With MACE-MPA-0 in MACE 0.3.16, the mean nearest-neighbour distance and surface energy were calculated for 12 films that contain nitrogen. The table collects the results.

```
crystal,crystal structure,film,mean nearest-neighbour distance (Å),surface energy (J/m²)
ZrHfCN(11-20),R3m,9.7 Å,2.1867,2.838
TaNbN2(11-20),P-6m2,8.8 Å,2.1356,2.571
TiNb2CN2(10-10),P-3m1,10.7 Å,2.0749,2.179
Sc3Al2N5(100),C2/m,17.7 Å,2.0533,2.660
WMoN(110),Imma,7.5 Å,2.0513,2.346
TaVN2(11-20),P-6m2,7.1 Å,2.0144,1.971
GaAlN2(100),Pca2_1,8.2 Å,1.8525,1.737
La2Si3N4O3(100),P-42_1m,3.9 Å,1.8108,1.509
VFe2N3(11-20),P3m1,6.0 Å,1.7853,1.060
LiSi2N3(110),Cmc2_1,9.2 Å,1.7606,1.782
Ge2SiN4(010),P2_1/m,4.5 Å,1.7382,1.971
SiGeN2O(100),P2_1,9.6 Å,1.6909,1.589
```

As a tendency, surface energy and mean nearest-neighbour distance rise together. Entries with a higher surface energy generally show a larger mean nearest-neighbour distance. One exception is Ge2SiN4(010): its surface energy is higher than that of La2Si3N4O3(100) (1.971 J/m² against 1.509 J/m²), yet its mean nearest-neighbour distance is smaller, at 1.7382 Å against 1.8108 Å. The largest mean nearest-neighbour distance in the table belongs to ZrHfCN(11-20), at 2.1867 Å, and the smallest to SiGeN2O(100), at 1.6909 Å.